Calculated density of states near the Fermi level, density and mean nearest-neighbour distance for crystals that contain niobium

For 12 crystals that contain niobium, the density of states near the Fermi level, density and mean nearest-neighbour distance were calculated with HSE06, using VASP 6.6.1, and the results are collected in the following table. The column with the mean atomic mass requires no calculation, since it is determined by the formula alone.

```
crystal           structure  mean atomic mass (u)  DOS within 0.2 eV of the Fermi level (states/eV per atom)  density (g/cm³)  mean nearest-neighbour distance (Å)
NbSi2                I4/mmm                  49.7                                                       0.23            5.702                               2.6692
NbPt              CsCl type                 144.0                                                       1.02           14.306                               2.7898
Nb3Pt                 Pm-3n                 118.4                                                       0.84           11.550                               2.6487
Ba2TiNbO6             Fm-3m                  51.1                                                       0.17            6.489                               2.1795
TiNbN2               P4/mmm                  42.2                                                       0.32            7.046                               2.1473
KNbSe3     cubic perovskite                  73.8                                                       0.31            4.689                               2.7473
NbN                 WC type                  53.5                                                       0.03            8.347                               2.2149
Nb6AlGa                Pm-3                  81.8                                                       0.87            7.974                               2.6150
KNbS3      cubic perovskite                  45.6                                                       0.23            3.359                               2.6159
Nb6AlPb                Pm-3                  99.0                                                       0.83            9.136                               2.5998
Nb6AlIn                Pm-3                  87.4                                                       0.74            8.179                               2.5860
Nb6AlSn                Pm-3                  87.9                                                       0.83            8.229                               2.6016
```

On the whole, the crystals with the higher mean atomic mass are also those with the higher density of states near the Fermi level. An exception is NbN. Its mean atomic mass of 53.5 u exceeds the 42.2 u of TiNbN2, but its density of states near the Fermi level, 0.03 states/eV per atom, is lower than that of TiNbN2, 0.32 states/eV per atom. For the 4 crystals that contain aluminium, the density of states near the Fermi level averages 0.82 states/eV per atom, against 0.39 states/eV per atom for the other crystals. The highest density of states near the Fermi level is found for NbPt and the lowest for NbN.